Calculated minimum direct gap, effective hole mass and density for crystals that contain lutetium

This brief covers 8 crystals that contain lutetium. The minimum direct gap, effective hole mass and density in the table come from my PBEsol calculations in VASP.

```
crystal	minimum direct gap (eV)	hole mass (mₑ)	density (g/cm³)
Lu2InN3 (P-3m1)	1.91	0.4	10.8
LuYBi2O6 (P3m1)	2.13	0.5	9.2
Lu2ScAlO6 (C2/m)	3.81	1.2	7.8
LuYTaNbO8 (P2)	3.75	1.7	7.7
LuScIn2O6 (I-42m)	1.67	0.8	7.1
LaLuScAlO6 (R3)	3.78	1.3	6.3
LuYAl2O6 (P3m1)	3.10	1.2	5.9
LuInSi2O7 (C2)	3.48	2.7	5.6
```

The highest density in the table belongs to Lu2InN3, at 10.8 g/cm³, and the lowest to LuInSi2O7, at 5.6 g/cm³. Crystals with a larger effective hole mass mostly have a lower density, though not in every case. LuYTaNbO8 and LuYAl2O6 do not fit the tendency. With 1.7 mₑ against 1.2 mₑ, LuYTaNbO8 has the larger effective hole mass, while its density of 7.7 g/cm³ is higher than the 5.9 g/cm³ of LuYAl2O6.